Calculated ionisation energy, band gap and electron affinity of sheets that contain oxygen

The table below holds the ionisation energy, band gap and electron affinity for 8 sheets that contain oxygen. All values are computed with r2SCAN+rVV10 in VASP. Before these calculations, the crystal structures were relaxed with rev-vdW-DF2.

```
crystal          form  ionisation energy (eV)  band gap (eV)  electron affinity (eV)
SnSO4        2 layers                     8.4          4.228                    4.16
GePbO2       2 layers                     4.8          2.279                    2.47
NiH2O2   single layer                     2.9          1.813                    1.06
Sn2PbO3      2 layers                     4.7          1.653                    3.02
CrClO    single layer                     6.4          1.506                    4.94
SnO          2 layers                     4.8          1.323                    3.46
Tl2O         4 layers                     4.9          1.031                    3.85
NiPtO4       2 layers                     7.7          0.642                    7.06
```

The electron affinity ranges from 1.06 eV for NiH2O2 up to 7.06 eV for NiPtO4. Crystals with a higher ionisation energy mostly have a larger electron affinity as well. Against this tendency, the electron affinity of SnSO4 (4.16 eV) is smaller than that of CrClO (4.94 eV), although SnSO4 has a higher ionisation energy (8.4 eV against 6.4 eV).